**Table of density of states near the Fermi level, surface energy and mean nearest-neighbour distance for a set of films that contain aluminium**

This table brings together the density of states near the Fermi level, surface energy and mean nearest-neighbour distance of 10 films that contain aluminium. The numbers come from calculations with PBEsol in GPAW.

| crystal | crystal structure | film | DOS within 0.2 eV of the Fermi level (states/eV per atom) | surface energy (J/m²) | mean nearest-neighbour distance (Å) |
|---|---|---|---|---|---|
| SrAlGa(11-20) | P-6m2 | 8.7 Å | 0.759 | 1.1 | 2.8200 |
| Ta2AlGa(110) | Pmmm | 4.6 Å | 0.765 | 1.9 | 2.7954 |
| Al6In(100) | C2/m | 4.7 Å | 0.439 | 0.9 | 2.7740 |
| Ti2AlGa(110) | Pmmm | 4.6 Å | 1.590 | 1.9 | 2.7162 |
| LiAl(110) | Fd-3m | 8.9 Å | 0.308 | 0.8 | 2.7066 |
| LuAlNiRe(110) | F-43m | 6.7 Å | 1.010 | 1.7 | 2.6053 |
| AlCuAg(100) | I4mm | 6.3 Å | 0.400 | 1.5 | 2.5408 |
| AlCuAg2(010) | Cm | 8.9 Å | 0.336 | 1.4 | 2.5398 |
| Al2Cu3(001) | C2/m | 15.5 Å | 0.293 | 1.6 | 2.4701 |
| Al4Co3Ru(110) | P4/mmm | 4.1 Å | 1.568 | 2.6 | 2.4484 |

The highest density of states near the Fermi level belongs to Ti2AlGa(110) and the lowest density of states near the Fermi level to Al2Cu3(001), with 1.590 states/eV per atom and 0.293 states/eV per atom respectively. Sorting the table by density of states near the Fermi level shows that the surface energy mostly increases along with it, in the sense that a higher density of states near the Fermi level tends to go with a higher surface energy.

Compare Al6In(100) with Al2Cu3(001): the density of states near the Fermi level is higher for Al6In(100) (0.439 states/eV per atom against 0.293 states/eV per atom), while the surface energy is lower (0.9 J/m² against 1.6 J/m²). The 3 crystals that contain copper have a mean density of states near the Fermi level of 0.343 states/eV per atom, compared with 0.920 states/eV per atom for the rest.